Maximum atomic spin moment and band gap of crystals of three elements

The table below lists the maximum atomic spin moment and band gap of 9 crystals of three elements, as calculated with HSE06 in VASP 6.6.1. The structures used here were obtained beforehand by relaxation with PBEsol. It should be noted that the mean atomic mass is taken from the formula rather than from the calculations.

| crystal | structure | max. spin moment of an atom (μB) | band gap (eV) | mean atomic mass (u) |
|---|---|---|---|---|
| MnCdTe2 | Cm | 4.424 | 2.28 | 106 |
| Cr2SbTe | P-6m2 | 3.672 | 0.00 | 88 |
| MgMn3Se4 | P-4m2 | 4.385 | 3.30 | 63 |
| Mn3SnN | Pm-3m | 3.297 | 0.00 | 60 |
| MnAlFe2 | Heusler | 3.198 | 0.25 | 48 |
| Fe2Sb2O7 | C2/m | 3.695 | 0.00 | 42 |
| MnSeO4 | Cmcm | 4.577 | 2.31 | 33 |
| MnNi3F8 | P2/m | 4.613 | 4.14 | 32 |
| MnNiF4 | Cmmm | 4.619 | 4.06 | 32 |

Crystals with a larger band gap mostly have a larger maximum atomic spin moment as well. This does not hold for MnAlFe2 and Cr2SbTe. The band gap of MnAlFe2 is larger (0.25 eV against 0.00 eV), but its maximum atomic spin moment is smaller (3.198 μB against 3.672 μB).